Formation energy and band gap in crystals that contain scandium, computed values

The table lists 9 crystals that contain scandium. For each one it gives the formation energy and band gap. All values were calculated with PBEsol in VASP.

| crystal | formation energy (eV/atom) | band gap (eV) |
|---|---|---|
| ScInCu2O4 (P312) | −1.79 | 1.2 |
| ScInCd3O6 (R3m) | −1.68 | 0.5 |
| NaLi2Sc3N3Cl3 (Cm) | −1.67 | 3.5 |
| KScPb2O6 (Amm2) | −1.51 | 0.0 |
| Y2Sc2AlPN4 (Imm2) | −1.48 | 0.0 |
| Sc3InBN5 (I4mm) | −0.90 | 0.0 |
| ScPb3S4 (Pm-3m) | −0.73 | 0.0 |
| ScVAlAs (Pm) | −0.42 | 0.0 |
| ScZnCu (Cmcm) | −0.31 | 0.0 |

ScInCu2O4 has the lowest formation energy of all entries. ScZnCu has the highest formation energy. Compare the band gap and formation energy columns. Mostly, where the band gap is larger, the formation energy is lower. The trend is not strict. For NaLi2Sc3N3Cl3 the band gap is 3.5 eV, for ScInCu2O4 it is 1.2 eV. So NaLi2Sc3N3Cl3 has the larger band gap. But the formation energy of NaLi2Sc3N3Cl3 (−1.67 eV/atom) is higher than that of ScInCu2O4 (−1.79 eV/atom). 3 crystals in the table contain oxygen. Their mean formation energy is −1.66 eV/atom. For the others, the mean is −0.92 eV/atom. PBEsol tends to give band gaps that are too small compared with measurements.